### Computed band gaps for crystals that contain indium

We calculated the band gaps of 20 crystals that contain indium with RPBE in Quantum ESPRESSO, and the results are listed below. Before these calculations, all structures were relaxed with PBEsol. The mean atomic mass is fixed by the formula, so it is not a calculated result like the rest.

```
crystal            band gap (eV)  mean atomic mass (u)
In3AgAu2 (P3m1)             0.00                141.04
In3CuAu2 (P3m1)             0.00                133.66
AlIn2Sb3 (P3m1)             0.27                103.65
In4SbAs2P (Pmm2)            0.00                 95.23
In10SbAs6P3 (P1)            0.00                 90.62
In2AsN (Pmc2_1)             0.00                 79.64
InNiCu (P3m1)               0.00                 79.02
InP (zinc blende)           0.77                 72.90
GaInAsN (Pmc2_1)            0.00                 68.37
AlIn2P3 (P3m1)              1.34                 58.26
NbInC2 (P6_3mc)             0.46                 57.94
GaInN2 (P3m1)               0.44                 53.14
Cr4GaInC2 (P-6m2)           0.00                 52.07
AlIn2N3 (P3m1)              0.40                 49.77
ScGa2InN4 (P1)              1.81                 44.41
YSc2InN4 (R-3m)             0.79                 43.71
YAl2InN4 (P2/m)             1.56                 39.21
InBN2 (P3m1)                0.87                 38.41
YV2InO8 (I-4)               2.12                 36.13
Sc6InN7 (R-3m)              0.34                 34.47
```

If you sort the crystals by mean atomic mass, the band gap generally falls as you go, if not at every single step. Not every crystal fits, though. AlIn2P3 has a higher mean atomic mass than Sc6InN7 (58.26 u against 34.47 u), yet a larger band gap (1.34 eV against 0.34 eV). Comparing InP with Cr4GaInC2 gives a further exception. Although InP has the higher mean atomic mass of the two (72.90 u versus 52.07 u), its band gap is larger: 0.77 eV for InP and 0.00 eV for Cr4GaInC2. The mean band gap is 1.49 eV among the 3 crystals that contain yttrium, compared with 0.39 eV among the rest. The mean atomic mass of AlIn2P3, 58.26 u, is very close to that of NbInC2, 57.94 u. Their band gap is not: 1.34 eV for AlIn2P3 and 0.46 eV for NbInC2.

As a rule, the band gaps we get from RPBE are smaller than the measured ones.